Calculated values of net spin moment per atom and density of states near the Fermi level for films that contain nickel

Calculations with PBEsol in VASP were carried out for 18 films that contain nickel. The resulting net spin moment per atom and density of states near the Fermi level are summarized in the table.

| crystal | crystal structure | film | net moment per atom (μB) | DOS within 0.2 eV of the Fermi level (states/eV per atom) |
|---|---|---|---|---|
| Ni4PdPt2(11-20) | R3m | 5.3 Å | 0.6 | 1.913 |
| Ni2Pd(001) | C2/c | 8.4 Å | 0.6 | 1.687 |
| Ni3Au2(10-11) | R-3m | 4.7 Å | 0.4 | 1.647 |
| CoNi2Cu(001) | – | 8 Å, Co at the surface | 0.7 | 1.462 |
| Fe2NiRu(110) | P4/mmm | 4.2 Å | 1.4 | 1.429 |
| NiCu4Ru2(001) | – | 8 Å, Ru at the surface | 0.2 | 1.345 |
| Co3Ni2Pt(001) | – | 10 Å, Co at the surface | 1.2 | 1.310 |
| Fe3Ni(111) | Cu3Au type | 10.0 Å | 1.9 | 1.286 |
| CoNiPd2(110) | Pmm2 | 10.6 Å | 0.8 | 1.232 |
| CoNiPd(11-20) | P3m1 | 7.8 Å | 1.0 | 1.224 |
| FeCo3Ni3Pd2(11-20) | – | 8 Å, Fe at the surface | 1.2 | 1.179 |
| Co4Ni(100) | C2/m | 10.6 Å | 1.5 | 1.142 |
| Fe2Ni(110) | Cmme | 3.5 Å | 2.1 | 1.036 |
| NiCu2Pt(010) | Cm | 4.0 Å | 0.2 | 0.932 |
| VNiP(110) | half-Heusler | 5.7 Å | 0.3 | 0.927 |
| FeNi(101) | – | 10 Å, Fe at the surface | 1.6 | 0.884 |
| Al6CoNiRu4(010) | Cmmm | 6.2 Å | 0.0 | 0.753 |
| MnNi(110) | CsCl type | 12.2 Å | 2.2 | 0.636 |

Values of the net spin moment per atom range from 0.0 μB for Al6CoNiRu4(010) to 2.2 μB for MnNi(110). No clear relation between net spin moment per atom and density of states near the Fermi level is apparent in this table. For the remaining crystals the mean net spin moment per atom is 0.7 μB, whereas for the 5 crystals that contain iron it is 1.6 μB.